For 12 crystals of space group P-6m2, minimum optical phonon frequency and transverse speed of sound were calculated with PET-MAD-S 1.6 using UPET 0.3.1 and are tabulated below.

```
crystal    min. optical phonon at Γ (cm⁻¹)  transverse speed of sound (km/s)
Cs3HBr2                                 24                             1.081
Cs3IBr2                                 32                             1.089
BaLiBi                                  69                             1.833
HfRuWC                                  38                             2.728
Ta2AsP                                 142                             2.990
CaScSiH                                152                             3.416
TaNb2C3                                 88                             3.632
HfMo3N4                                 96                             3.703
TiTa2CN2                                87                             3.768
Ti4AlSbC2                               88                             4.243
Mo2SiP                                 193                             4.748
TiNb2MoN4                              119                             5.092
```

On the whole, the transverse speed of sound is higher where the minimum optical phonon frequency is higher. Compared with TiTa2CN2, Ta2AsP has the higher minimum optical phonon frequency (142 cm⁻¹ against 87 cm⁻¹), yet its transverse speed of sound of 2.990 km/s is lower than the 3.768 km/s of TiTa2CN2. Likewise, CaScSiH has a higher minimum optical phonon frequency than Ti4AlSbC2 (152 cm⁻¹ against 88 cm⁻¹), and its transverse speed of sound (3.416 km/s) is nonetheless lower than that of Ti4AlSbC2 (4.243 km/s). For the 3 crystals that contain molybdenum, the minimum optical phonon frequency averages 136 cm⁻¹. The remaining crystals average 80 cm⁻¹. Of all entries, Mo2SiP has the highest minimum optical phonon frequency and Cs3HBr2 the lowest minimum optical phonon frequency, at 193 cm⁻¹ and 24 cm⁻¹.